# Results for point defects in crystals that contain oxygen: maximum atomic spin moment and defect formation energy

This table collects our PBEsol results for the maximum atomic spin moment and defect formation energy of 18 point defects in crystals that contain oxygen. We run all calculations in ABINIT.

| crystal | crystal structure | defect | max. spin moment of an atom (μB) | defect formation energy (eV) |
|---|---|---|---|---|
| MgZn2O3 | P-3m1 | Zn vacancy, +3% biaxial strain in the (0001) plane, cell of 23 atoms | 0.22 | 4.7 |
| SiGe2SnO8 | Immm | Ge vacancy, cell of 35 atoms | 0.55 | 11.3 |
| AlIn3O6 | R3 | In vacancy (site 3 of 3), cell of 39 atoms | 0.34 | 8.0 |
| BeO | wurtzite | F interstitial, cell of 37 atoms | 0.55 | 3.8 |
| AlInO3 | P6_3/mmc | Al vacancy, cell of 29 atoms | 0.53 | 12.0 |
| Na2AlGaO4 | Pc | Ga vacancy, cell of 31 atoms | 0.64 | 10.2 |
| MgO | P4_2/mnm | Mg vacancy, cell of 31 atoms | 0.33 | 8.9 |
| Al2O3 | R-3c | Al vacancy, cell of 39 atoms | 0.41 | 4.5 |
| LiAlO2 | P4_12_12 | Al vacancy, cell of 31 atoms | 0.61 | 13.2 |
| Al3GaO6 | Cm | Al vacancy (site 3 of 3), cell of 29 atoms | 0.56 | 12.8 |
| ScAl2GaO6 | R3 | Ga vacancy, cell of 39 atoms | 0.32 | 8.9 |
| Zr3HfO8 | Pmm2 | Li interstitial, cell of 25 atoms | 0.12 | 1.7 |
| AlGaO3 | R32 | F interstitial, cell of 41 atoms | 0.23 | 2.7 |
| NaHO | P2_1/m | Na vacancy, cell of 23 atoms | 0.17 | 3.9 |
| NaLiTaNbO6 | R3 | Nb vacancy, cell of 39 atoms | 0.82 | 17.2 |
| LuAl3O6 | R3 | Al vacancy (site 2 of 3), cell of 39 atoms | 0.32 | 11.2 |
| ZrO2 | Ccce | Zr vacancy, +2% biaxial strain in the (110) plane, cell of 23 atoms | 0.59 | 16.5 |
| AlGa2InO6 | R3 | Ga vacancy (site 1 of 2), cell of 39 atoms | 0.27 | 8.9 |

Crystals with a larger maximum atomic spin moment mostly have a higher defect formation energy as well. The F interstitial in BeO and the Ga vacancy in ScAl2GaO6 go against this tendency: the F interstitial in BeO has the larger maximum atomic spin moment (0.55 μB against 0.32 μB), yet its defect formation energy is lower, 3.8 eV against 8.9 eV.

The F interstitial in BeO and the Al vacancy in Al3GaO6 have nearly the same maximum atomic spin moment (0.55 μB and 0.56 μB), but clearly different values of defect formation energy: 3.8 eV and 12.8 eV. The Li interstitial in Zr3HfO8 gives the smallest maximum atomic spin moment we find in this table, 0.12 μB, while the Nb vacancy in NaLiTaNbO6 gives the largest maximum atomic spin moment, 0.82 μB.

All defects here are neutral. Their energies assume that atoms are exchanged with the pure elements.